For 8 point defects in crystals that contain niobium, I calculated the maximum shift of a host atom and outward shift of the neighbours with r2SCAN, using the unnamed plane-wave code. The values are collected below.

\begin{tabular}{lrrrr}
\hline
crystal & crystal structure & defect & max. shift of a host atom (Å) & mean outward shift of neighbours (Å) \\
\hline
Ta3Nb2C5 & R-3m & Ta vacancy (site 1 of 2), cell of 39 atoms & 0.11 & 0.1 \\
Ti3NbO8 & Cmmm & O vacancy (site 3 of 3), cell of 23 atoms & 0.41 & 0.3 \\
Hf2TiNb3N6 & P3m1 & Ti vacancy, cell of 47 atoms & 0.10 & 0.1 \\
Hf2Ti2NbN5 & R3m & Ti vacancy (site 2 of 2), cell of 39 atoms & 0.16 & 0.1 \\
TiNb3N4 & P-6m2 & N vacancy (next to 3 Nb and 3 Ti), cell of 31 atoms & 0.08 & 0.1 \\
Hf2Ta2NbC5 & R3m & C vacancy (next to 3 Hf and 3 Nb), cell of 29 atoms & 0.16 & 0.1 \\
NaLiNb2O6 & R3 & Li vacancy, cell of 39 atoms & 0.15 & 0.1 \\
Zr3HfNb2N6 & P-6m2 & Zr-on-Hf antisite, cell of 48 atoms & 0.02 & 0.0 \\
\hline
\end{tabular}

The maximum shift of a host atom ranges from 0.02 Å for the Zr-on-Hf antisite in Zr3HfNb2N6 to 0.41 Å for the O vacancy in Ti3NbO8. The outward shift of the neighbours and the maximum shift of a host atom broadly rise together. Crystals with a larger outward shift of the neighbours mostly also have a larger maximum shift of a host atom. Averaged over the 4 crystals that contain nitrogen, the maximum shift of a host atom is 0.09 Å. For the rest of the table the mean is 0.21 Å.